**Maximum atomic spin moment and formation energy in crystals that contain nickel, calculated values**

For 8 crystals that contain nickel, the table gives the maximum atomic spin moment and formation energy as calculated with PBE+U using VASP. The mean atomic mass is not a calculated result but follows from the formula.

```
crystal,structure,max. spin moment of an atom (μB),mean atomic mass (u),formation energy (eV/atom)
Na4VNi3O8,R-3m,1.68,27.9,-1.68
Ba3NiSi2O8,C2/c,1.83,46.8,-3.07
BaCr2Ni2O8,P1,1.78,37.4,-1.90
BaNi2Si2O7,Cmcm,1.80,35.2,-2.63
K3Ni2O4,Cmcm,1.04,33.2,-1.31
LuNi6AgO8,R-3,1.75,47.7,-1.24
Rb2InNiF6,Fm-3m,1.77,45.8,-2.63
HfNiAgO4,Imma,1.69,58.4,-2.05
```

Crystals with a larger maximum atomic spin moment tend to have a lower formation energy, though not in every case. LuNi6AgO8 runs against this: its maximum atomic spin moment is larger than that of Na4VNi3O8 (1.75 μB against 1.68 μB), yet its formation energy is higher (-1.24 eV/atom against -1.68 eV/atom).